### Elastic constant C12, elastic constant C11 and minimum optical phonon frequency of crystals of space group R-3m

The table lists the elastic constant C12, elastic constant C11 and minimum optical phonon frequency of 11 crystals of space group R-3m, calculated with MACE-MPA-0 in MACE.

\begin{tabular}{lrrr}
\hline
crystal & C12 (GPa) & C11 (GPa) & min. optical phonon at Γ (cm⁻¹) \\
\hline
Fe5Ni & 71 & 71.03 & 69.0 \\
In2SbP & 41 & 86.11 & 56.9 \\
MgCd2Ag4Sn & 50 & 89.32 & 33.0 \\
Mg6CdS7 & 44 & 131.22 & 50.6 \\
MgPtO2 & 73 & 163.49 & 142.2 \\
Fe5Pd3Pt2 & 162 & 228.14 & 17.3 \\
Fe3Mo3Sn2 & 149 & 243.48 & 76.2 \\
Ga2CO & 145 & 283.50 & -227.9 \\
Cr7Mo6 & 146 & 286.37 & 35.0 \\
Hf2V3N5 & 168 & 387.50 & 80.8 \\
Ta8C5 & 188 & 471.99 & 108.1 \\
\hline
\end{tabular}

Ta8C5 has the highest elastic constant C11, 471.99 GPa, while Fe5Ni has the lowest, 71.03 GPa. Crystals with a higher elastic constant C11 mostly have a higher elastic constant C12 as well. The tendency does not hold for Mg6CdS7 and Fe5Ni. Although the elastic constant C11 of Mg6CdS7, 131.22 GPa, is higher than that of Fe5Ni, 71.03 GPa, its elastic constant C12 of 44 GPa is lower than the 71 GPa of Fe5Ni. Ga2CO and Fe5Pd3Pt2 also break the tendency: Ga2CO has the higher elastic constant C11 (283.50 GPa against 228.14 GPa), yet its elastic constant C12 is lower (145 GPa against 162 GPa). The 3 crystals that contain magnesium have a mean elastic constant C11 of 128.01 GPa, the others one of 257.26 GPa.

Negative entries in the phonon table denote imaginary frequencies, which show that the structure is not stable in this form.